# Volume per atom, Fermi velocity and formation energy in crystals that contain arsenic

This table gives calculated volume per atom, Fermi velocity and formation energy of 6 crystals that contain arsenic. The calculations were done with PBEsol in VASP 6.6.1.

| crystal | volume per atom (Å³) | mean Fermi velocity (×10⁵ m/s) | formation energy (eV/atom) |
|---|---|---|---|
| Co2AsP (P-6m2) | 12.4 | 4.88 | −0.4587 |
| Cu2AsBr (P3m1) | 19.7 | 5.42 | −0.0094 |
| AlInAs2 (P-3m1) | 20.5 | 6.65 | −0.1184 |
| Ge2SnAs (Pmm2) | 20.9 | 9.55 | 0.1415 |
| Zn2AsI (R-3m) | 21.6 | 6.71 | −0.1676 |
| TbInAs (P-6m2) | 23.9 | 0.98 | −0.5243 |

Formation energy and Fermi velocity mostly change together, with higher formation energies going along with higher Fermi velocities. The trend does not always hold. Cu2AsBr has a higher formation energy than Zn2AsI (−0.0094 eV/atom against −0.1676 eV/atom), yet its Fermi velocity is lower: 5.42 ×10⁵ m/s compared with 6.71 ×10⁵ m/s. The formation energy ranges from −0.5243 eV/atom for TbInAs to 0.1415 eV/atom for Ge2SnAs.